Films with (001) faces that contain oxygen, calculated surface energy, density of states near the Fermi level, band gap and mean nearest-neighbour distance

Calculations with PBEsol in the unnamed code gave the surface energy, density of states near the Fermi level, band gap and mean nearest-neighbour distance of 9 films with (001) faces that contain oxygen, which are listed here.

| crystal | crystal structure | film | surface energy (J/m²) | DOS within 0.2 eV of the Fermi level (states/eV per atom) | band gap (eV) | mean nearest-neighbour distance (Å) |
|---|---|---|---|---|---|---|
| CsSeO4(001) | I4_1/amd | 3.6 Å | 0.11 | 1.55 | 0.0 | 1.94 |
| Sr2AlO4(001) | I4/mmm | 18.7 Å | 0.64 | 1.07 | 0.0 | 2.08 |
| CdO(001) | rock salt | 14.1 Å | 0.68 | 0.19 | 0.0 | 2.34 |
| CuWO4(001) | P2/c | 7.5 Å | 0.92 | 0.19 | 0.0 | 1.82 |
| TiIr2WO8(001) | Immm | 9.8 Å | 0.97 | 0.32 | 0.0 | 1.94 |
| Ti2AlO5(001) | Cmcm | 19.3 Å | 1.56 | 0.54 | 0.0 | 1.87 |
| RuO2(001) | rutile | 6.2 Å | 1.96 | 0.57 | 0.0 | 1.85 |
| IrO2(001) | Pa-3 | 12.2 Å | 2.05 | 0.76 | 0.0 | 1.95 |
| Nb4O5(001) | P4_2/nmc | 4.8 Å | 2.20 | 0.54 | 0.0 | 2.01 |

The surface energy ranges from 0.11 J/m² for CsSeO4(001) to 2.20 J/m² for Nb4O5(001). Within this set, the density of states near the Fermi level does not follow the surface energy in any clear way.